### Calculated values: defect formation energy, gap between filled and empty levels and outward shift of the neighbours of zirconium vacancies

Listed below are the defect formation energy, gap between filled and empty levels and outward shift of the neighbours of 6 zirconium vacancies. All values were calculated with rev-vdW-DF2 in VASP 6.6.1.

| crystal | crystal structure | defect | defect formation energy (eV) | gap between filled and empty levels (eV) | mean outward shift of neighbours (Å) |
|---|---|---|---|---|---|
| ZrHfS4 | P-3m1 | Zr vacancy, cell of 23 atoms | 7.3 | 1.138 | 0.26 |
| Zr2HfS6 | P-3m1 | Zr vacancy, cell of 35 atoms | 7.2 | 0.956 | 0.28 |
| ZrTiSeS3 | P3m1 | Zr vacancy, cell of 23 atoms | 6.7 | 0.272 | 0.00 |
| Zr2HfSe3S3 | P3m1 | Zr vacancy (site 1 of 2), cell of 35 atoms | 6.4 | 0.438 | 0.19 |
| ZrHfSe4 | P-3m1 | Zr vacancy, +1.5% biaxial strain in the (0001) plane, cell of 23 atoms | 5.9 | 0.648 | −0.01 |
| ZrC | R3m | Zr vacancy (site 2 of 2), cell of 27 atoms | 5.0 | 0.000 | 0.14 |

Crystals with a higher defect formation energy tend to have a larger outward shift of the neighbours. Against this tendency, the Zr vacancy in ZrHfS4 has a higher defect formation energy than the Zr vacancy in Zr2HfS6 (7.3 eV and 7.2 eV) and still a smaller outward shift of the neighbours (0.26 Å and 0.28 Å). The Zr vacancy in Zr2HfS6 has the largest outward shift of the neighbours in the table (0.28 Å), and the Zr vacancy in ZrHfSe4 has the smallest outward shift of the neighbours (−0.01 Å). Averaged over the 3 crystals that contain selenium, the outward shift of the neighbours is 0.06 Å. The remaining crystals average 0.23 Å. Defect energies are for neutral defects, with atoms exchanged with the pure elements.